Calculated with PBEsol in VASP: longitudinal speed of sound, Young's modulus and transverse speed of sound for 13 crystals that contain silver. The mean atomic mass column comes from the formula, not from the calculations.

```
crystal            longitudinal speed of sound (km/s)  mean atomic mass (u)  Young's modulus (GPa)  transverse speed of sound (km/s)
NbVAg2O6 (Fm-3m)                                6.837                    46                  199.4                              3.34
LiTa2AgO6 (R32)                                 5.603                    57                  189.8                              2.95
AlCo2Ag (P4/mmm)                                5.614                    63                  179.9                              2.85
ZnAgPt2 (Pmmm)                                  4.086                   141                  138.0                              1.78
Zr2NiAg (P4/mmm)                                4.474                    87                   88.9                              1.97
Y3ScAg4 (Im-3m)                                 4.102                    93                   78.0                              2.05
GaInAg2S4 (I-4)                                 4.337                    66                   51.3                              1.95
ZnAgPS4 (I-4)                                   4.175                    47                   46.3                              2.19
NaLiAg2Se2 (P4mm)                               3.329                    67                   39.1                              1.60
NbAg3S4 (P-43m)                                 3.370                    68                   37.7                              1.84
K4AgAuP2 (C2/m)                                 3.260                    65                   32.4                              1.78
Ag4Br3Cl (Pm-3m)                                3.175                    88                   28.0                              1.22
KAgBr2 (P4/mmm)                                 3.014                    77                   26.8                              1.48
```

Young's modulus is highest for NbVAg2O6 (199.4 GPa) and lowest for KAgBr2 (26.8 GPa). Crystals with a higher longitudinal speed of sound mostly have a higher Young's modulus, with some exceptions. GaInAg2S4 and ZnAgPt2 go against this: GaInAg2S4 has the higher longitudinal speed of sound (4.337 km/s against 4.086 km/s) but the lower Young's modulus (51.3 GPa against 138.0 GPa).